**Calculated elastic constant C44, band gap and mean nearest-neighbour distance for crystals of space group P-3m1**

The table below lists the elastic constant C44, band gap and mean nearest-neighbour distance of 16 crystals of space group P-3m1, all calculated with r2SCAN in VASP 6.6.1.

| crystal | C44 (GPa) | band gap (eV) | mean nearest-neighbour distance (Å) |
|---|---|---|---|
| AlGaCu2O4 | 34.99 | 1.705 | 1.88 |
| YBiO3 | 55.52 | 2.528 | 2.33 |
| Bi2O3 | 46.72 | 1.475 | 2.37 |
| SrSi2Ge2 | 47.86 | 0.000 | 2.60 |
| Ta2NbGe3 | 124.55 | 0.000 | 2.61 |
| CaCd2P2 | 34.01 | 1.333 | 2.70 |
| CaMg2As2 | 43.44 | 1.668 | 2.73 |
| SrCd2P2 | 33.73 | 1.219 | 2.74 |
| SrCd2As2 | 27.91 | 0.654 | 2.82 |
| Mg3Sb2 | 15.87 | 0.550 | 2.88 |
| YbMg2Sb2 | 33.65 | 1.056 | 2.92 |
| CdPb2Se3 | 28.36 | 0.745 | 2.97 |
| Mg2CdBi2 | 1.20 | 0.000 | 2.98 |
| SrCd2Sb2 | 14.81 | 0.317 | 2.99 |
| SrCd2Bi2 | 10.26 | 0.000 | 3.07 |
| CdPb2Te3 | 20.63 | 0.342 | 3.16 |

- The highest elastic constant C44 here belongs to Ta2NbGe3, at 124.55 GPa. The lowest elastic constant C44 belongs to Mg2CdBi2, at 1.20 GPa.
- As a rule, a higher elastic constant C44 goes along with a smaller mean nearest-neighbour distance in this table, though it doesn't hold for every pair.
- Ta2NbGe3 and AlGaCu2O4 go against it. The elastic constant C44 of Ta2NbGe3 is higher than that of AlGaCu2O4 (124.55 GPa and 34.99 GPa), but the mean nearest-neighbour distance of Ta2NbGe3 is larger: 2.61 Å compared with 1.88 Å.
- A further case is CdPb2Te3 versus Mg2CdBi2: with 20.63 GPa against 1.20 GPa, CdPb2Te3 has a higher elastic constant C44, but with 3.16 Å against 2.98 Å, its mean nearest-neighbour distance is larger.